Calculated with PBE0 in VASP, the minimum direct gaps of 8 crystals with the zinc-blende structure are collected in the table below. Relaxation of the crystal structures had been carried out with PBE beforehand. Mean atomic mass in the table comes from the chemical formula, not from the calculations.

<table>
<tr><th>crystal</th><th>minimum direct gap (eV)</th><th>mean atomic mass (u)</th></tr>
<tr><td>InSb</td><td>0.7</td><td>118</td></tr>
<tr><td>GaSb</td><td>1.1</td><td>96</td></tr>
<tr><td>CdO</td><td>1.6</td><td>64</td></tr>
<tr><td>InP</td><td>1.9</td><td>73</td></tr>
<tr><td>CdS</td><td>2.7</td><td>72</td></tr>
<tr><td>AlSb</td><td>2.7</td><td>74</td></tr>
<tr><td>ZnSe</td><td>3.0</td><td>72</td></tr>
<tr><td>BeO</td><td>10.0</td><td>13</td></tr>
</table>

The largest minimum direct gap in the table belongs to BeO (10.0 eV), the smallest to InSb (0.7 eV). Where mean atomic mass is higher, minimum direct gap is usually smaller. Against the tendency, AlSb shows a higher mean atomic mass than CdO (74 u vs. 64 u), while its minimum direct gap is larger (2.7 eV vs. 1.6 eV).